For 15 crystals of three elements, the table gives the net spin moments per atom as we calculate them with PBEsol, using VASP 6.6.1. The crystal structures come from an earlier relaxation with PBE. The mean atomic mass does not come from the calculations: it follows from the formula.

| crystal | structure | mean atomic mass (u) | net moment per atom (μB) |
|---|---|---|---|
| FeNiPt | Cm | 103.2 | 1.28 |
| Al6CoPt5 | Cmmm | 99.7 | 0.06 |
| Fe2Ni5Pt3 | P4/mmm | 99.0 | 0.90 |
| MnPdGe | P-62m | 78.0 | 1.12 |
| Co5Ir3Si8 | Cm | 68.5 | 0.03 |
| Co3NiCu2 | C2/m | 60.4 | 0.90 |
| Fe2Ni5Cu3 | P4/mmm | 59.6 | 0.79 |
| Mn3SnN | P-4m2 | 59.5 | 0.00 |
| MnCo2Ni | Pmm2 | 57.9 | 1.37 |
| MnFeNi | Fmm2 | 56.5 | 0.00 |
| VCo3N | Pm-3m | 48.3 | 0.94 |
| RuBC | P-6m2 | 41.3 | 0.25 |
| CaNiO2 | R-3m | 32.7 | 0.50 |
| MnPC | Pmm2 | 32.6 | 0.94 |
| CaMnF4 | I4/mcm | 28.5 | 0.83 |

In this table, mean atomic mass and net spin moment per atom show no clear relation.